Using VASP, the mean nearest-neighbour distance, minimum direct gap and density of the 6 crystals of space group Pmmm collected in this table were computed with revTPSS.

```
crystal    mean nearest-neighbour distance (Å)  minimum direct gap (eV)  density (g/cm³)
CsSnI2Cl                                 3.207                     1.85              4.2
CsGeI2Cl                                 3.060                     2.06              4.3
RbPbI2Br                                 3.305                     2.37              4.6
CsCdI2Cl                                 3.058                     1.95              4.7
CsPbI2Cl                                 3.255                     2.57              4.7
HfSi2GeO8                                1.849                     1.80              6.3
```

Crystals with a larger mean nearest-neighbour distance tend to have a larger minimum direct gap as well. An exception is CsSnI2Cl: its mean nearest-neighbour distance (3.207 Å) is larger than that of CsGeI2Cl (3.060 Å), yet its minimum direct gap, 1.85 eV, is smaller than that of CsGeI2Cl (2.06 eV). Whether each of these crystals can actually be made is not shown by such calculations. Some are known only on paper.